What follows is a table of 7 point defects in crystals that contain strontium. The change in volume per atom, distance to the site's neighbours and maximum atomic spin moment in it were calculated at the PBEsol level with VASP 6.6.1.

| crystal | crystal structure | defect | change in volume (%) | mean distance to neighbours (Å) | max. spin moment of an atom (μB) |
|---|---|---|---|---|---|
| SrTiO3 | I4/mcm | Gd-doped, cell of 40 atoms | -0.63 | 2.682 | 6.6 |
| SrMnSbF | P4/nmm | Fe-doped, cell of 32 atoms | -0.80 | 2.790 | 3.5 |
| BaSrCr2O6 | Fm-3m | Ta-doped, cell of 40 atoms | 2.68 | 1.967 | 1.9 |
| Sr2TiO4 | I4/mmm | Fe-doped, cell of 35 atoms | -1.59 | 1.889 | 1.7 |
| Sr2HfCrO6 | Fm-3m | Sc-doped, cell of 40 atoms | 2.68 | 2.006 | 1.6 |
| Sr3V2O7 | I4/mmm | 14.3% N | 0.52 | 1.855 | 0.3 |
| Na2Sr2CS | P-6 | As-doped, cell of 36 atoms | 1.37 | 3.055 | 0.1 |

Sorting by distance to the site's neighbours doesn't put the maximum atomic spin moment values in any recognisable order for this table.